For 11 crystals of space group P-3m1, the Fermi velocity and formation energy were calculated with PBEsol using GPAW and are given below.

| crystal | mean Fermi velocity (×10⁵ m/s) | formation energy (eV/atom) |
|---|---|---|
| TiVN2 | 2.6 | -1.38 |
| WMo2 | 7.6 | -0.01 |
| VMoC2 | 3.1 | -0.12 |
| TiMoC2 | 3.0 | -0.22 |
| TiWN2 | 4.1 | -1.10 |
| ZnFeTe2 | 4.5 | -0.06 |
| MnFe2 | 2.8 | 0.07 |
| HfMoC2 | 3.3 | -0.12 |
| NiPt | 2.4 | 0.06 |
| LiTiS2 | 3.9 | -1.52 |
| In2Ni | 6.2 | 0.05 |

Among these crystals, the formation energy of MnFe2 is highest, at 0.07 eV/atom. That of LiTiS2 is lowest, at -1.52 eV/atom. Across these crystals, the Fermi velocity does not follow the formation energy in any evident way. The 4 crystals that contain titanium have a mean formation energy of -1.05 eV/atom, the others one of -0.02 eV/atom.